None of the numbers in this table were measured. They are the formation energy and volume per atom of 18 crystals of space group P4/mmm, computed with vdW-DF-cx in SIESTA 5.4.2.

```
crystal    formation energy (eV/atom)  volume per atom (Å³)
SnPbTe2                         -0.37                33.405
SnPbTeSe                        -0.43                31.019
YPbPTe                          -0.78                28.174
TaW2Mo                          -0.09                16.135
Ba2HfPbO6                       -2.79                15.235
NiPtMo6                          0.00                14.680
CaCdO2                          -2.03                14.295
SrZr2PbO6                       -3.13                14.287
AlInO2                          -1.59                14.249
SrHf2PbO6                       -3.21                13.989
NiPt                            -0.08                12.973
Sr2TiTaO6                       -3.48                12.512
Fe6NiPt                          0.00                12.035
AlIrBi2O6                       -1.54                11.721
CaCoO2                          -2.18                11.243
Fe3Ni2                          -0.02                10.842
FeNi                            -0.06                10.805
MgCuO2                          -1.56                10.200
```

The formation energy does not appear to follow the volume per atom in any clear way for this set of crystals.